**Crystals of space group Cm: densities of states near the Fermi level**

The entries in the table are the densities of states near the Fermi level of 15 crystals of space group Cm, computed with LDA in SIESTA. Before these calculations, the structures were relaxed with a different method, PBE+D3(BJ). No calculation enters the mean atomic mass. It follows from the formula of each crystal.

| crystal | DOS within 0.2 eV of the Fermi level (states/eV per atom) | mean atomic mass (u) |
|---|---|---|
| NbWS4 | 0.46 | 67.50 |
| NbW2Se2S4 | 0.34 | 82.97 |
| ZrHfTaSe6 | 0.33 | 102.72 |
| Bi2Sb2As3Br3 | 0.27 | 112.60 |
| ReMoTe4 | 0.44 | 132.09 |
| NbWO4 | 0.33 | 56.79 |
| TaSbSe4 | 0.34 | 103.10 |
| NbWSeS3 | 0.46 | 75.32 |
| NbMo2Se3S3 | 0.36 | 68.66 |
| TaMoSe2S2 | 0.51 | 83.16 |
| Hf3Te2Se3S | 0.18 | 117.74 |
| ReMoSe4 | 0.41 | 99.67 |
| ZrTiSnSe6 | 0.25 | 81.29 |
| Nb2PdS3O3 | 0.13 | 48.49 |
| GaSbTeSe2 | 0.17 | 95.41 |

No clear trend links the mean atomic mass to the density of states near the Fermi level among the entries listed.

Not all of these crystals are necessarily possible to make, and calculations like these do not settle the matter. Some of them exist only on paper.